## Table of densities of states near the Fermi level for crystals that contain nitrogen

I calculated the densities of states near the Fermi level of 11 crystals that contain nitrogen with BLYP, using VASP, and put the results in the table below. The structures were relaxed beforehand with r2SCAN, not with the method used for these values. I didn't compute the mean atomic mass. It is simply worked out from the formula.

| crystal | mean atomic mass (u) | DOS within 0.2 eV of the Fermi level (states/eV per atom) |
|---|---|---|
| MgSc2N (P6_3/mmc) | 32 | 1.042 |
| Nb2V2CN3 (P4mm) | 43 | 0.756 |
| Ti2VN3 (I4/mmm) | 31 | 0.566 |
| VWN2 (Imm2) | 66 | 0.526 |
| Ti3N2 (R-3c) | 34 | 0.455 |
| Ti2Nb2CN3 (P4mm) | 42 | 0.434 |
| Zr2Nb2CN3 (P4mm) | 53 | 0.360 |
| Hf2Nb2CN3 (P4mm) | 75 | 0.350 |
| ZrN (rock salt) | 53 | 0.339 |
| In4SbPN2 (Cm) | 80 | 0.189 |
| Al2In2As3N (Amm2) | 65 | 0.139 |

- In general, the mean atomic mass goes down as the density of states near the Fermi level goes up. Where the density of states near the Fermi level is higher, the mean atomic mass tends to be lower.
- It doesn't hold for every pair. For VWN2 I get a density of states near the Fermi level of 0.526 states/eV per atom and a mean atomic mass of 66 u, for Zr2Nb2CN3 a density of states near the Fermi level of 0.360 states/eV per atom and a mean atomic mass of 53 u, so VWN2 has the higher density of states near the Fermi level but its mean atomic mass is higher.
- A further case is Nb2V2CN3 against Ti3N2. Although Nb2V2CN3 has the higher density of states near the Fermi level (0.756 states/eV per atom vs. 0.455 states/eV per atom), the mean atomic mass of Nb2V2CN3 is higher than that of Ti3N2, 43 u vs. 34 u.
- If you follow one element down its group, Ti2Nb2CN3 0.434 states/eV per atom, Zr2Nb2CN3 0.360 states/eV per atom, Hf2Nb2CN3 0.350 states/eV per atom, the density of states near the Fermi level goes down at each step.
- MgSc2N has the highest density of states near the Fermi level in the table at 1.042 states/eV per atom, and Al2In2As3N has the lowest density of states near the Fermi level at 0.139 states/eV per atom.

Whether all of these crystals can be made is not something these calculations show. Some of them exist only on paper.